### Volume per atom, refractive index and density across a set of crystals of space group P3m1

The table covers 16 crystals of space group P3m1. For each one it lists the volume per atom, refractive index and density, as calculated in VASP with PBE.

```
crystal     volume per atom (Å³)  long-wavelength refractive index  density (g/cm³)
Zn2Be2SeS3                18.101                             2.424             3.71
YScO3                     12.599                             2.181             4.79
ScBN2                     10.315                             2.760             3.37
Mg2PBr                    23.390                             2.410             2.83
Mg3Te2Se                  31.805                             2.300             3.54
LaScO3                    14.179                             2.225             5.43
K3CrAgSeO8                17.039                             1.808             3.37
ZnBeCdS3                  20.022                             2.413             3.91
Al2AsP                    22.154                             2.969             3.00
TiSi5C6                   10.930                             3.000             3.30
La2YScO6                  14.535                             2.208             5.80
Zr2TiPb3O9                14.262                             2.533             7.73
Mg2PCl                    22.018                             2.324             2.17
Mg4TeSeS2                 26.552                             2.159             2.88
Mg2PI                     25.628                             2.553             3.34
AlCuNCl                   14.219                             2.379             4.09
```

If you look for a link between density and refractive index in these data, you will not find a clear one. Going down a group changes one element at a time in Mg2PCl 2.324, Mg2PBr 2.410, Mg2PI 2.553, and the refractive index increases at every step. If we sort the table by refractive index, TiSi5C6 comes out on top with 3.000 and K3CrAgSeO8 at the bottom with 1.808. The mean refractive index is 2.191 for the 5 crystals that contain oxygen and 2.517 for all the others.